Results for crystals that contain caesium: band gaps

Calculations with HSE06 in VASP 6.6.1 were carried out for 10 crystals that contain caesium, and the resulting band gaps are collected below. Structures relaxed previously with r2SCAN were used for these calculations. Mean atomic masses are given for reference and were obtained from the formulae, not from the calculations.

```
crystal	structure	mean atomic mass (u)	band gap (eV)
CsLi2Cl3	Cmcm	42	6.909
CsCaIBr2	P4/mmm	92	5.272
CsLaPb2O6	P4/mmm	78	0.000
CsIO3	R3m	62	4.273
Cs2ZrZn3F12	R-3m	43	6.001
CsCu2Cl3	Cmcm	61	3.685
CsPbI3	P4/mbm	144	2.112
CsPbI3	Cmcm	144	3.086
Cs2PtCl6	Fm-3m	75	3.437
Cs2O	Pnnm	94	2.047
```

A larger band gap mostly goes with a lower mean atomic mass. An exception is seen for CsPbI3 (Cmcm) and CsLaPb2O6: CsPbI3 (Cmcm) has the larger band gap of the two (3.086 eV against 0.000 eV), yet its mean atomic mass is higher (144 u against 78 u). For CsLi2Cl3, a band gap of 6.909 eV is obtained, the largest in the table. The smallest, 0.000 eV, is obtained for CsLaPb2O6.

Some of the crystals considered exist only on paper. Calculations of this kind do not settle whether all of them can be made.